# Calculated maximum atomic spin moment and density of states near the Fermi level of films with (110) faces

Below are 6 films with (110) faces with their maximum atomic spin moment and density of states near the Fermi level, calculated with r2SCAN using the unnamed code. Relaxation of the structures was done separately, with LDA.

```
crystal          crystal structure                    film  max. spin moment of an atom (μB)  DOS within 0.2 eV of the Fermi level (states/eV per atom)
MnZnS2(110)                      –  7 Å, Mn at the surface                              4.22                                                       0.12
Mg2MnZn3S6(110)                  –  7 Å, Mg at the surface                              4.21                                                       0.05
MnZn3Sn2S6(110)                  –  7 Å, Sn at the surface                              4.08                                                       0.10
Fe3CoB2(110)                  Fmm2                   8.8 Å                              2.72                                                       0.57
Co2Ni2Pd(110)                 I4mm                   7.1 Å                              2.16                                                       0.87
MnRhP4(110)                   P2/m                   9.7 Å                              1.40                                                       0.34
```

The density of states near the Fermi level is highest for Co2Ni2Pd(110) (0.87 states/eV per atom) and lowest for Mg2MnZn3S6(110) (0.05 states/eV per atom). Where the density of states near the Fermi level is higher, the maximum atomic spin moment is usually smaller.

Compare MnZnS2(110) and Mg2MnZn3S6(110). The density of states near the Fermi level is 0.12 states/eV per atom for MnZnS2(110) and 0.05 states/eV per atom for Mg2MnZn3S6(110), so MnZnS2(110) has the higher density of states near the Fermi level. Still, its maximum atomic spin moment of 4.22 μB is larger than the 4.21 μB of Mg2MnZn3S6(110). Crystals that contain sulfur (3 of them) average 0.09 states/eV per atom in density of states near the Fermi level, against 0.59 states/eV per atom for the remainder.